For 9 crystals that contain antimony, the table gives the product of resistivity and mean free path, volume per atom and phonon-limited resistivity at 300 K obtained from r2SCAN calculations in the unnamed code.

| crystal | structure | resistivity × mean free path (×10⁻¹⁶ Ω m²) | volume per atom (Å³) | resistivity from phonons at 300 K (μΩ cm) |
|---|---|---|---|---|
| MgNiSb | half-Heusler | 10.470 | 18.300 | 8.6 |
| Cu2SnSb | P-6m2 | 10.159 | 18.992 | 10.3 |
| SnSb | I4mm | 14.562 | 30.392 | 11.1 |
| NiAuSnSb | P3m1 | 11.888 | 19.898 | 12.9 |
| PtSnSb | Pmn2_1 | 18.633 | 23.547 | 18.5 |
| AuSnSb | Pmn2_1 | 17.418 | 25.815 | 20.9 |
| Lu3Sb2S | P-3m1 | 27.750 | 24.979 | 39.5 |
| Y3Sb2S | P-3m1 | 29.009 | 26.850 | 39.9 |
| La3Sb2S | P-3m1 | 32.402 | 31.878 | 47.6 |

Taken over the whole table, a higher phonon-limited resistivity at 300 K is mostly found together with a larger product of resistivity and mean free path. The tendency does not hold for MgNiSb and Cu2SnSb. Of the two, MgNiSb has the larger product of resistivity and mean free path (10.470 ×10⁻¹⁶ Ω m² against 10.159 ×10⁻¹⁶ Ω m²), while its phonon-limited resistivity at 300 K is lower: 8.6 μΩ cm against 10.3 μΩ cm. The phonon-limited resistivity at 300 K ranges from 8.6 μΩ cm for MgNiSb to 47.6 μΩ cm for La3Sb2S.